Crystals that contain vanadium and their calculated mean nearest-neighbour distance, formation energy, density and maximum zone-centre phonon frequency without LO shift

Listed here are 9 crystals that contain vanadium together with their mean nearest-neighbour distance, formation energy, density and maximum zone-centre phonon frequency without LO shift, which were computed with PET-OMat-S using UPET.

```
crystal              mean nearest-neighbour distance (Å)  formation energy (eV/atom)  density (g/cm³)  max. phonon at Γ, no LO shift (cm⁻¹)
VSiSnC (Pmm2)                                       2.12                      0.6106             5.28                                 798.5
V2Ni5Pd5 (Pmmm)                                     2.57                     −0.1535             9.85                                 260.3
VMoSi2 (Cmmm)                                       2.49                     −0.1627             6.14                                 404.4
Sc2NbVGa4Sb4 (C222)                                 2.80                     −0.2325             6.93                                 255.2
ZrNbV2Si4 (Pmm2)                                    2.54                     −0.3572             5.41                                 404.6
NaVP2S7 (C2)                                        2.17                     −0.5342             2.06                                 565.0
V6AlSiC4 (P-6m2)                                    2.13                     −0.5534             5.22                                 700.0
HfVRuN3 (P3m1)                                      2.12                     −0.7367            10.11                                 545.0
Ti2Nb3VN6 (Cm)                                      2.10                     −1.2276             6.87                                 639.8
```

The mean nearest-neighbour distance and the maximum zone-centre phonon frequency without LO shift tend to move in opposite directions: where the mean nearest-neighbour distance is larger, the maximum zone-centre phonon frequency without LO shift is mostly lower. The tendency does not hold for every pair. VSiSnC has the larger mean nearest-neighbour distance (2.12 Å against 2.10 Å for Ti2Nb3VN6), yet its maximum zone-centre phonon frequency without LO shift of 798.5 cm⁻¹ is higher than that of Ti2Nb3VN6, at 639.8 cm⁻¹. The maximum zone-centre phonon frequency without LO shift is highest for VSiSnC, at 798.5 cm⁻¹, and lowest for Sc2NbVGa4Sb4, at 255.2 cm⁻¹.